The 14 crystals that contain aluminium in the table are listed with their formation energy and estimated Vickers hardness. These were obtained from calculations with MACE-MPA-0 in MACE.

```
crystal,structure,formation energy (eV/atom),estimated Vickers hardness (GPa)
Al5P4N,R3m,-0.622,6.0
Al4In3As3P4,R3m,-0.377,4.8
Al4GaSb5,R3m,-0.168,3.8
AlBP2,P-4m2,-0.246,6.3
AlGa3P2N2,Cmm2,-0.390,6.0
AlIn2As3,I-4m2,-0.305,3.6
AlGa2In3Sb6,Cm,-0.133,3.2
Al2Ga2Sb3P,P-4m2,-0.197,4.3
Al2GaB3Sb6,P3m1,0.252,4.1
AlGa4InN6,Cm,-0.568,14.2
Al4InSbAs4,Imm2,-0.350,4.3
AlGaBP3,C222_1,-0.311,6.7
AlIn2P3,P3m1,-0.336,5.0
Al2GaInSbAs3,Cm,-0.304,4.1
```

The estimated Vickers hardness ranges from 3.2 GPa for AlGa2In3Sb6 to 14.2 GPa for AlGa4InN6. The estimated Vickers hardness tends to fall as the formation energy rises.

An exception: AlBP2, with a higher formation energy than Al4InSbAs4 (-0.246 eV/atom against -0.350 eV/atom), has an estimated Vickers hardness of 6.3 GPa, which is higher than the 4.3 GPa of Al4InSbAs4. Averaged over the 3 crystals that contain nitrogen, the estimated Vickers hardness is 8.7 GPa. Averaged over the others, it is 4.6 GPa.